Single layers: effective hole mass and effective electron mass

The table lists the effective hole mass and effective electron mass of 14 single layers. All values were calculated with PBE in Quantum ESPRESSO 7.5.

<table>
<tr><th>crystal</th><th>hole mass (mₑ)</th><th>electron mass (mₑ)</th></tr>
<tr><td>Bi2S3</td><td>1.0</td><td>0.152</td></tr>
<tr><td>In2SeS</td><td>4.5</td><td>0.211</td></tr>
<tr><td>Sb2Se3</td><td>0.6</td><td>0.139</td></tr>
<tr><td>BiSbSe3</td><td>0.6</td><td>0.122</td></tr>
<tr><td>Bi2TeSeS</td><td>0.6</td><td>0.102</td></tr>
<tr><td>Ga2NCl</td><td>0.5</td><td>0.283</td></tr>
<tr><td>Ga2SeS</td><td>3.1</td><td>0.190</td></tr>
<tr><td>MnCl2</td><td>1.1</td><td>1.429</td></tr>
<tr><td>AlN</td><td>1.5</td><td>0.497</td></tr>
<tr><td>MoTeS</td><td>3.8</td><td>0.683</td></tr>
<tr><td>Al2SeS</td><td>2.4</td><td>0.532</td></tr>
<tr><td>Sc2Te2Se</td><td>0.2</td><td>0.532</td></tr>
<tr><td>Sc2TeSeS</td><td>0.2</td><td>0.857</td></tr>
<tr><td>Sb2Te3</td><td>0.7</td><td>0.106</td></tr>
</table>

The effective electron mass ranges from 0.102 mₑ for Bi2TeSeS to 1.429 mₑ for MnCl2. No clear trend connects the effective hole mass with the effective electron mass in this set.